Computed minimum optical phonon frequency, density and lattice parameter a of some crystals of space group Pm-3m

Here we compare 9 crystals of space group Pm-3m by their minimum optical phonon frequency, density and lattice parameter a. The values are not measured but calculated, with LDA in VASP 6.6.1.

| crystal | min. optical phonon at Γ (cm⁻¹) | density (g/cm³) | a (Å) |
|---|---|---|---|
| Ca3SbN | 116 | 4.0 | 4.7511 |
| Sc3CuO | 121 | 4.7 | 4.2394 |
| LaSc3C | 86 | 4.8 | 4.6241 |
| Sr3SbN | 76 | 5.0 | 5.0854 |
| LaSc3N | 111 | 5.1 | 4.5433 |
| LaTi3B | -106 | 5.7 | 4.4011 |
| NiRu3Si8 | -85 | 5.7 | 5.5404 |
| HfAg3C | -34 | 11.1 | 4.2517 |
| ScHg3C | -55 | 11.4 | 4.5838 |

As a rule, though not always, the crystals whose minimum optical phonon frequency is higher are those whose density is lower. Not every pair fits, however. For ScHg3C and LaTi3B the minimum optical phonon frequency is -55 cm⁻¹ and -106 cm⁻¹, and the density is 11.4 g/cm³ and 5.7 g/cm³, so the higher minimum optical phonon frequency here goes with the higher density. Averaged over the 3 crystals that contain nitrogen, the minimum optical phonon frequency is 101 cm⁻¹. Over the remaining crystals it is -12 cm⁻¹. Where the table gives a negative phonon frequency, the frequency is in fact imaginary. This means the structure cannot be stable as it stands.